# Screening results: mean nearest-neighbour distance and formation energy for crystals that contain magnesium

Using Quantum ESPRESSO with PBE, we computed the mean nearest-neighbour distance and formation energy for a set of 14 crystals that contain magnesium, listed in the table that follows. The mean atomic mass listed for each crystal is fixed by its formula and is not an outcome of the calculations. These results don't show which of the crystals can be made in practice, and a few of them exist only on paper.

```
crystal     structure  mean nearest-neighbour distance (Å)  formation energy (eV/atom)  mean atomic mass (u)
MgAl2GeC         P3m1                               2.2953                       0.148                 32.58
MgAl             R-3m                               3.0094                       0.024                 25.64
SrMg2        P6_3/mmc                               3.3507                      −0.101                 45.41
MgIn2N2          R-3m                               2.2598                      −0.168                 56.39
MgScAu6         P-6m2                               2.9202                      −0.495                156.39
MgCdTe2           R3m                               2.8362                      −0.663                 97.98
CaMgPt6O8        Pm-3                               2.1174                      −0.920                 85.18
BaMg2P2         P-3m1                               2.7701                      −0.960                 49.58
Mg6Te3Se2S      P-62m                               2.7905                      −1.008                 59.89
MgOsO3           R-3c                               1.9838                      −1.471                 52.51
MgFeO2           Pmmm                               2.1424                      −1.739                 28.04
Mg2Zn2CdO5         Cm                               2.0111                      −1.796                 37.18
Mg2SnO4          Pbam                               2.0531                      −2.214                 33.05
Mg3ZnO4        P2_1/m                               2.1231                      −2.328                 25.29
```

As a rule, though not without exceptions, a crystal with a larger mean nearest-neighbour distance in this table also has a higher formation energy. An exception to this trend shows up with MgScAu6 and MgAl2GeC. Although MgScAu6 has the larger mean nearest-neighbour distance of the two (2.9202 Å against 2.2953 Å), its formation energy is lower, at −0.495 eV/atom against 0.148 eV/atom. At the top of the range, the mean nearest-neighbour distance of SrMg2 is largest, at 3.3507 Å. At the bottom sits MgOsO3, with 1.9838 Å. A nearly equal mean nearest-neighbour distance, 2.1174 Å for CaMgPt6O8 and 2.1231 Å for Mg3ZnO4, does not mean a similar formation energy: here it is −0.920 eV/atom against −2.328 eV/atom.